Here we look at 9 crystals of four elements. Their mean nearest-neighbour distance, bulk modulus and density were calculated in MACE 0.3.16 with MACE-MPA-0, and the table below shows the results. The column with the mean atomic mass is derived from the formula and does not come from the calculations.

| crystal | structure | mean nearest-neighbour distance (Å) | bulk modulus (GPa) | mean atomic mass (u) | density (g/cm³) |
|---|---|---|---|---|---|
| ZrSn3Se2S6 | Cm | 2.612 | 32.18 | 66.47 | 4.39 |
| FeCo3Cu3Mo | P-4m2 | 2.530 | 170.45 | 64.90 | 9.07 |
| Ga3In2As3P2 | Cm | 2.469 | 62.74 | 72.55 | 4.86 |
| Mg2Zn2CdS5 | R3m | 2.410 | 58.90 | 45.21 | 3.32 |
| CoPtSiGe | Pm | 2.357 | 171.93 | 88.68 | 10.37 |
| MgSc2ZrO6 | P2_1/c | 2.063 | 152.31 | 30.14 | 4.38 |
| V4GeSnC4 | P3m1 | 2.021 | 132.94 | 44.32 | 5.50 |
| TaNbRu2O8 | Immm | 2.018 | 201.51 | 50.33 | 7.17 |
| Al2Ga2PN3 | Amm2 | 1.991 | 120.10 | 33.30 | 4.19 |

Crystals with a higher density tend to have a higher bulk modulus as well. You can see an exception in ZrSn3Se2S6 and Al2Ga2PN3: ZrSn3Se2S6 has the higher density of the two, 4.39 g/cm³ compared with 4.19 g/cm³, and still its bulk modulus (32.18 GPa) is lower than that of Al2Ga2PN3 (120.10 GPa). ZrSn3Se2S6 and MgSc2ZrO6 have nearly equal densities, 4.39 g/cm³ and 4.38 g/cm³, yet quite different bulk moduli, 32.18 GPa and 152.31 GPa. As for the bulk modulus, the two ends of the range are marked by TaNbRu2O8 with 201.51 GPa and by ZrSn3Se2S6 with 32.18 GPa.